### Calculated shear modulus, mean nearest-neighbour distance and Debye temperature of crystals that contain palladium

Listed below are the shear modulus, mean nearest-neighbour distance and Debye temperature of 14 crystals that contain palladium, as calculated with PET-OMat-S in UPET. No calculation is needed for the mean atomic mass, which follows from the formula alone.

```json
[
  {"crystal": "HgPdPb4", "structure": "I422", "shear modulus (GPa)": 12, "mean atomic mass (u)": 189.3, "mean nearest-neighbour distance (Å)": 3.08, "elastic Debye temperature (K)": 115},
  {"crystal": "AuPd3", "structure": "Cu3Au type", "shear modulus (GPa)": 38, "mean atomic mass (u)": 129.1, "mean nearest-neighbour distance (Å)": 2.82, "elastic Debye temperature (K)": 225},
  {"crystal": "InAuPd2", "structure": "P4/mmm", "shear modulus (GPa)": 48, "mean atomic mass (u)": 131.2, "mean nearest-neighbour distance (Å)": 2.86, "elastic Debye temperature (K)": 251},
  {"crystal": "In6CoCu2Pd3", "structure": "P2/m", "shear modulus (GPa)": 37, "mean atomic mass (u)": 99.5, "mean nearest-neighbour distance (Å)": 2.69, "elastic Debye temperature (K)": 258},
  {"crystal": "Fe8Co4NiPd3", "structure": "Pmm2", "shear modulus (GPa)": 31, "mean atomic mass (u)": 66.3, "mean nearest-neighbour distance (Å)": 2.52, "elastic Debye temperature (K)": 270},
  {"crystal": "Pd3Ir", "structure": "P-3m1", "shear modulus (GPa)": 61, "mean atomic mass (u)": 127.9, "mean nearest-neighbour distance (Å)": 2.75, "elastic Debye temperature (K)": 283},
  {"crystal": "MnNiPd2", "structure": "Pmm2", "shear modulus (GPa)": 52, "mean atomic mass (u)": 81.6, "mean nearest-neighbour distance (Å)": 2.62, "elastic Debye temperature (K)": 320},
  {"crystal": "Ti4PdSi", "structure": "P-6m2", "shear modulus (GPa)": 43, "mean atomic mass (u)": 54.3, "mean nearest-neighbour distance (Å)": 2.56, "elastic Debye temperature (K)": 367},
  {"crystal": "Ni3Pd2IrSi3", "structure": "Amm2", "shear modulus (GPa)": 69, "mean atomic mass (u)": 73.9, "mean nearest-neighbour distance (Å)": 2.35, "elastic Debye temperature (K)": 383},
  {"crystal": "NiPdB2", "structure": "Pmn2_1", "shear modulus (GPa)": 54, "mean atomic mass (u)": 46.7, "mean nearest-neighbour distance (Å)": 1.97, "elastic Debye temperature (K)": 409},
  {"crystal": "Co2NiPd", "structure": "P2_1/m", "shear modulus (GPa)": 83, "mean atomic mass (u)": 70.7, "mean nearest-neighbour distance (Å)": 2.48, "elastic Debye temperature (K)": 424},
  {"crystal": "Co3Ni4Pd", "structure": "P2/m", "shear modulus (GPa)": 88, "mean atomic mass (u)": 64.7, "mean nearest-neighbour distance (Å)": 2.46, "elastic Debye temperature (K)": 452},
  {"crystal": "CoPdB2", "structure": "I-4m2", "shear modulus (GPa)": 74, "mean atomic mass (u)": 46.7, "mean nearest-neighbour distance (Å)": 1.99, "elastic Debye temperature (K)": 473},
  {"crystal": "Fe3Pd", "structure": "P-6m2", "shear modulus (GPa)": 112, "mean atomic mass (u)": 68.5, "mean nearest-neighbour distance (Å)": 2.44, "elastic Debye temperature (K)": 490}
]
```

Of all entries, Fe3Pd has the highest Debye temperature (490 K) and HgPdPb4 the lowest (115 K). On the whole, shear modulus follows Debye temperature: where the Debye temperature is higher, the shear modulus tends to be higher. Against this tendency, Fe8Co4NiPd3 has a higher Debye temperature than AuPd3 (270 K against 225 K) but a lower shear modulus (31 GPa against 38 GPa).

Some of these crystals exist only on paper. The calculations do not tell whether all of them can be made.